# Minimum optical phonon frequency, maximum zone-centre phonon frequency without LO shift and formation energy for crystals that contain zinc

Listed: minimum optical phonon frequency, maximum zone-centre phonon frequency without LO shift and formation energy of 12 crystals that contain zinc. All values were calculated with PBE+D3 in SIESTA.

\begin{tabular}{lrrr}
\hline
crystal & min. optical phonon at Γ (cm⁻¹) & max. phonon at Γ, no LO shift (cm⁻¹) & formation energy (eV/atom) \\
\hline
MgZnNF (P-6m2) & 136.11 & 451 & -1.42 \\
Mg5ZnSe6 (P4/mmm) & -33.65 & 270 & -1.21 \\
MgZnAsF (P-6m2) & -88.24 & 321 & -1.26 \\
MgZn2HgTe4 (P-4m2) & 16.08 & 294 & -0.39 \\
Zn7Se2S5 (I-4m2) & 49.75 & 336 & -0.75 \\
MgZnSe2 (R3m) & 56.44 & 313 & -0.95 \\
ZnHg2Te3 (Imm2) & 18.77 & 184 & -0.21 \\
Zn3CdF8 (Pm-3m) & -208.93 & 461 & -2.34 \\
ZnO (wurtzite) & 116.12 & 528 & -1.49 \\
Zn2TeSe (P3m1) & 38.32 & 213 & -0.40 \\
MgZnPF (P-6m2) & 100.24 & 387 & -1.36 \\
ZnHgSe2 (P3m1) & 20.78 & 228 & -0.44 \\
\hline
\end{tabular}

As a rule, the maximum zone-centre phonon frequency without LO shift falls as the formation energy rises in this table. An exception is MgZn2HgTe4: its formation energy is higher than that of ZnHgSe2 (-0.39 eV/atom against -0.44 eV/atom), yet its maximum zone-centre phonon frequency without LO shift is higher (294 cm⁻¹ against 228 cm⁻¹).

The tendency is also not followed by Zn7Se2S5 when compared with Mg5ZnSe6. Although a higher formation energy is recorded for Zn7Se2S5 (-0.75 eV/atom, against -1.21 eV/atom for Mg5ZnSe6), its maximum zone-centre phonon frequency without LO shift of 336 cm⁻¹ is higher than that of Mg5ZnSe6, which is 270 cm⁻¹. MgZnNF -1.42 eV/atom, MgZnPF -1.36 eV/atom, MgZnAsF -1.26 eV/atom: one element moves down its group of the periodic table, and the formation energy increases each time. Averaged over the 3 crystals that contain tellurium, the formation energy is -0.33 eV/atom. Over the remaining crystals it is -1.25 eV/atom.

In the phonon table, imaginary frequencies are listed as negative values. A negative frequency indicates that the structure is not stable in the form computed. Calculations like these leave open whether all of the crystals can be made, and some of them exist only on paper.